Computed band gap, density and mean nearest-neighbour distance for crystals that contain silver

The table gives the band gap, density and mean nearest-neighbour distance of 13 crystals that contain silver, all of which I computed at the HSE06 level using the unnamed code.

<table>
<tr><th>crystal</th><th>structure</th><th>band gap (eV)</th><th>density (g/cm³)</th><th>mean nearest-neighbour distance (Å)</th></tr>
<tr><td>Cu2AgC3S3N3</td><td>Cm</td><td>3.31</td><td>2.88</td><td>1.500</td></tr>
<tr><td>AgGaS2</td><td>I-42d</td><td>2.23</td><td>4.61</td><td>2.361</td></tr>
<tr><td>Mg2GaAgTe4</td><td>I-42m</td><td>2.14</td><td>4.73</td><td>2.699</td></tr>
<tr><td>AlAgHg2S4</td><td>I-42m</td><td>1.58</td><td>5.84</td><td>2.379</td></tr>
<tr><td>Ag2HgSiTe4</td><td>I-42m</td><td>0.67</td><td>6.26</td><td>2.640</td></tr>
<tr><td>In7Ag</td><td>P-6m2</td><td>0.00</td><td>7.39</td><td>3.268</td></tr>
<tr><td>AgSn</td><td>NiAs type</td><td>0.00</td><td>8.06</td><td>2.855</td></tr>
<tr><td>TiCu4Ag</td><td>F-43m</td><td>0.00</td><td>8.41</td><td>2.567</td></tr>
<tr><td>VAg3</td><td>P4/mmm</td><td>0.00</td><td>8.99</td><td>2.873</td></tr>
<tr><td>In3Ag5</td><td>Amm2</td><td>0.00</td><td>9.38</td><td>2.944</td></tr>
<tr><td>AgRu</td><td>CsCl type</td><td>0.00</td><td>11.46</td><td>2.699</td></tr>
<tr><td>AgAu3</td><td>I4/mmm</td><td>0.00</td><td>16.52</td><td>2.906</td></tr>
<tr><td>AgPt2</td><td>I4/mmm</td><td>0.00</td><td>17.37</td><td>2.757</td></tr>
</table>

As a rule, though not without exceptions, the crystals with a larger band gap are those whose mean nearest-neighbour distance is smaller. An exception: Mg2GaAgTe4 has a larger band gap than TiCu4Ag (2.14 eV against 0.00 eV), yet its mean nearest-neighbour distance of 2.699 Å is larger than the 2.567 Å of TiCu4Ag. In terms of mean nearest-neighbour distance, In7Ag (3.268 Å) and Cu2AgC3S3N3 (1.500 Å) mark the two ends of the set.